Listed here are 7 crystals that contain silicon together with their band gap and effective electron mass, which were computed with PBEsol using CP2K. The calculations start from structures that had already been relaxed with r2SCAN. Unlike the other columns, the mean atomic mass is derived from the formula rather than calculated.

```
crystal    structure  band gap (eV)  mean atomic mass (u)  electron mass (mₑ)
SiO2        P6_3/mmc          5.465                    20               0.604
SiGeO4         P-6m2          4.150                    27               0.530
SiP12O20         I23          3.200                    22               0.948
Si2GeN4          R3m          2.534                    26               0.356
ZrHf2SiO8       Cmmm          2.521                    50               0.908
Zn2SiSnO6     P2_1/c          2.079                    37               0.228
SiGeSn2O8       Cmmm          1.315                    39               0.216
```

There is a general tendency for the band gap to be smaller in crystals whose mean atomic mass is higher. SiGeO4 and SiP12O20 go against this: SiGeO4 has the higher mean atomic mass of the two (27 u against 22 u), yet its band gap is larger (4.150 eV against 3.200 eV). The band gap is largest for SiO2, at 5.465 eV, and smallest for SiGeSn2O8, at 1.315 eV.